The table lists the longitudinal speed of sound and Young's modulus of 16 crystals of space group P1. All values were calculated with MACE-MPA-0 in MACE.

```
crystal         longitudinal speed of sound (km/s)  Young's modulus (GPa)
Y2Sc2InN5                                    7.594                  288.2
MgZn3Si4N8                                   8.735                  272.6
Al5InWO12                                    7.293                  210.1
CoCuAgRh                                     4.526                  127.8
TiSi2GeN4O2                                  6.742                  125.8
Li2In2SiGe3O12                               5.735                  114.8
Si2GePbN4O2                                  5.329                  110.9
ScInSiSnO7                                   5.855                  110.1
Al2Ga4AsP5                                   6.205                  108.0
Ga5SbAs2N2                                   4.180                   74.8
Ti3GeN4O2                                    5.579                   73.8
Ga2In4As3P3                                  4.510                   72.3
Zn4AsPH2O10                                  4.719                   70.5
Si3GeP4SeO                                   5.144                   68.2
MgZnCd2Te3Se                                 3.430                   39.4
ZrTi2Si3O12                                  3.520                   27.5
```

Sorting by longitudinal speed of sound roughly sorts by Young's modulus in the same direction. The match is not exact. Al2Ga4AsP5 and CoCuAgRh do not fit the tendency. The longitudinal speed of sound is 6.205 km/s for Al2Ga4AsP5 and 4.526 km/s for CoCuAgRh. The Young's modulus is 108.0 GPa for Al2Ga4AsP5 and 127.8 GPa for CoCuAgRh, so the Young's modulus of Al2Ga4AsP5 is lower.

Si3GeP4SeO too goes against the tendency when set beside Ga5SbAs2N2. It has the higher longitudinal speed of sound of the two, 5.144 km/s compared with 4.180 km/s for Ga5SbAs2N2. Its Young's modulus, 68.2 GPa, is lower than the 74.8 GPa found for Ga5SbAs2N2. Y2Sc2InN5 has the highest Young's modulus in the table, at 288.2 GPa. ZrTi2Si3O12 has the lowest, at 27.5 GPa.